## Table of lattice parameter a, density, formation energy and band gap for crystals of space group R3m that contain tellurium

SIESTA calculations at the vdW-DF-cx level provide the lattice parameter a, density, formation energy and band gap listed here for 10 crystals of space group R3m that contain tellurium.

| crystal | a (Å) | density (g/cm³) | formation energy (eV/atom) | band gap (eV) |
|---|---|---|---|---|
| Ga2Ge3Te6 | 4.13 | 6.14 | -0.17 | 0.0 |
| Mg2Hg3Te4Se | 4.54 | 6.30 | -0.44 | 0.0 |
| Ga3SbTe6 | 4.14 | 6.37 | -0.18 | 0.0 |
| In3SbTe6 | 4.32 | 6.50 | -0.24 | 0.0 |
| Sc2SnTe4 | 4.13 | 5.63 | -0.95 | 0.0 |
| Mg2Cd3Te4Se | 4.53 | 4.95 | -0.55 | 0.7 |
| Mg2Zn3Te4Se | 4.34 | 4.77 | -0.54 | 0.8 |
| Be3HgTe2S2 | 3.90 | 5.35 | -0.42 | 1.0 |
| CaZnTeSe | 4.44 | 4.11 | -1.02 | 1.8 |
| ZnBe3Te2S2 | 3.82 | 4.33 | -0.58 | 1.9 |

The highest density in the table belongs to In3SbTe6 (6.50 g/cm³), the lowest to CaZnTeSe (4.11 g/cm³). Crystals with a larger band gap mostly have a lower density. Not every pair follows this. For Be3HgTe2S2, the band gap is larger than for Mg2Cd3Te4Se (1.0 eV against 0.7 eV), but the density is higher (5.35 g/cm³ against 4.95 g/cm³). Density averages 4.40 g/cm³ among the 3 crystals that contain zinc and 5.89 g/cm³ among the others.

Whether every crystal listed here can actually be made is not settled by these calculations. Some are known only on paper.